### Crystals of space group R-3m: calculated Fermi velocity and maximum zone-centre phonon frequency without LO shift

The Fermi velocity and maximum zone-centre phonon frequency without LO shift given here for 6 crystals of space group R-3m are results of WC calculations run in SIESTA 5.4.2.

\begin{tabular}{lrr}
\hline
crystal & mean Fermi velocity (×10⁵ m/s) & max. phonon at Γ, no LO shift (cm⁻¹) \\
\hline
Hg2SeS & 5.23 & 215 \\
CoCu & 3.49 & 276 \\
ZrTaSi2 & 5.10 & 372 \\
Sr2N & 5.12 & 372 \\
NiPdO2 & 3.11 & 633 \\
TiCuO2 & 3.05 & 682 \\
\hline
\end{tabular}

Among these crystals, the maximum zone-centre phonon frequency without LO shift is highest for TiCuO2 (682 cm⁻¹) and lowest for Hg2SeS (215 cm⁻¹). Most crystals with a higher maximum zone-centre phonon frequency without LO shift show a lower Fermi velocity. Sr2N has a higher maximum zone-centre phonon frequency without LO shift than CoCu, 372 cm⁻¹ against 276 cm⁻¹. Its Fermi velocity is nevertheless higher, 5.12 ×10⁵ m/s against 3.49 ×10⁵ m/s.